# Calculated band gaps for crystals of space group Imm2

The table lists the band gaps of 9 crystals of space group Imm2, calculated with LAK in VASP. Before these calculations, the structures were relaxed with a different method, PBE+D3(BJ). The column for mean atomic mass follows from the formula of each crystal and does not depend on the calculations.

```
crystal    mean atomic mass (u)  band gap (eV)
AlB7N8                     13.4            3.3
AlB3N4                     14.4            3.1
AgNO2                      38.5            1.6
AlB7As8                    43.9            0.5
AlB7P8                     21.9            0.4
AlB3Sb4                    68.3            0.0
ZrNb2WSe8                  91.1            0.0
Nb2WMoSe8                  91.4            0.0
Nb2WSnSe8                  93.3            0.0
```

The mean atomic mass and the band gap tend to move in opposite directions: a higher mean atomic mass usually goes with a smaller band gap. AgNO2 and AlB7P8 break the pattern. The mean atomic mass is 38.5 u for AgNO2 and 21.9 u for AlB7P8, yet the band gap of AgNO2, 1.6 eV, is larger than the 0.4 eV of AlB7P8.

Not all of these crystals are known to be makeable, since some exist only on paper, and calculations of this kind do not settle the question.